Calculations with PBEsol in Quantum ESPRESSO 7.5 provided the distance to the site's neighbours, change in volume per atom and maximum gap near the Fermi level of the 14 point defects in crystals that contain oxygen in the table.

| crystal | crystal structure | defect | mean distance to neighbours (Å) | change in volume (%) | max. gap near the Fermi level (eV) |
|---|---|---|---|---|---|
| AlGaO3 | Cm | 16.7% Sn | 2.1530 | 4.06 | 2.47 |
| Si2GeO6 | C2 | 12.5% Al | 1.7460 | 2.01 | 4.46 |
| SrTiO3 | I4/mcm | Sn-doped, cell of 40 atoms | 2.0315 | 1.51 | 2.05 |
| NaScO2 | I4_1/amd | Zr-doped, cell of 32 atoms | 2.1536 | 0.85 | 3.46 |
| PbTiO3 | P4mm | 25% Al | 2.3522 | −0.28 | 2.25 |
| Mg2TiGeO6 | R3 | Cu-doped, cell of 40 atoms | 2.0997 | −0.11 | 1.86 |
| Na2Ta4O11 | R-3c | Li-doped, cell of 34 atoms | 2.5413 | 0.08 | 3.50 |
| NaNO3 | R-3c | 16.7% F | 2.1152 | 7.12 | 2.02 |
| YAlO3 | R32 | 8.33% N | 2.0946 | 1.07 | 2.84 |
| Mg3B2O6 | Pnnm | 25% Hg | 2.0720 | 10.31 | 2.15 |
| SiCO4 | P1 | Al-doped, cell of 24 atoms | 1.7492 | 5.80 | 5.97 |
| ScZnInO4 | R3m | 14.3% Li | 2.1060 | −0.10 | 2.05 |
| WO3 | P4/nmm | 25% Nb | 1.9696 | 1.82 | 1.05 |
| MgO | rock salt | 3.7% F | 2.2198 | 2.09 | 4.29 |

The data give no indication of a systematic dependence of the maximum gap near the Fermi level on the change in volume per atom. The maximum gap near the Fermi level ranges from 1.05 eV for WO3 with 25% Nb to 5.97 eV for Al-doped SiCO4.